Calculated electron affinity and mean nearest-neighbour distance of single layers

The following table gathers calculated values of the electron affinity and mean nearest-neighbour distance for 10 single layers. All of them come from PBE+D3(BJ) calculations carried out in ABINIT.

```
crystal   electron affinity (eV)  mean nearest-neighbour distance (Å)
MgI2                         2.7                                 2.92
SnO                          2.8                                 2.15
SnS2                         5.2                                 2.58
PbI2                         3.7                                 3.24
CdI2                         3.8                                 3.00
GaSe                         3.8                                 2.46
InSe                         4.4                                 2.66
Bi2TeSe2                     4.7                                 2.94
CaCl2                        2.4                                 2.75
Bi2Te3                       4.3                                 3.09
```

The electron affinity is largest for SnS2 (5.2 eV) and smallest for CaCl2 (2.4 eV). No clear connection between the electron affinity and the mean nearest-neighbour distance emerges from these data.